## Crystals of 5 elements: calculated minimum optical phonon frequency and shear modulus

The table below contains 7 crystals of 5 elements, together with their minimum optical phonon frequency and shear modulus as calculated in SevenNet with SevenNet-l3i5. The column of mean atomic mass requires no calculation, as it is determined by the formula.

```
crystal       structure  min. optical phonon at Γ (cm⁻¹)  shear modulus (GPa)  mean atomic mass (u)
Mg4Zr2SiGeN8         P1                           121.90                   56                    31
LuScAlBiO6           R3                           110.07                   65                    55
TiSiGeSnO8         Imm2                           114.67                  115                    33
Li2ZnGeSe2S2       Fmm2                            72.22                   16                    47
YSc3AlInAs6        Pmm2                            30.93                   29                    68
MgCd2Cu2HgO6         Cm                            25.33                   18                    56
BaSrZrTiO6         Pmm2                            67.41                   72                    46
```

The minimum optical phonon frequency is highest for Mg4Zr2SiGeN8, at 121.90 cm⁻¹, and lowest for MgCd2Cu2HgO6, at 25.33 cm⁻¹. In most cases, the crystals with a higher minimum optical phonon frequency are those with a lower mean atomic mass. An exception is found in LuScAlBiO6 and BaSrZrTiO6: although the minimum optical phonon frequency of LuScAlBiO6 is higher (110.07 cm⁻¹ against 67.41 cm⁻¹), its mean atomic mass is higher than that of BaSrZrTiO6 (55 u against 46 u). Separating the 3 crystals that contain germanium from the rest gives a mean minimum optical phonon frequency of 102.93 cm⁻¹ for the former and 58.43 cm⁻¹ for the latter.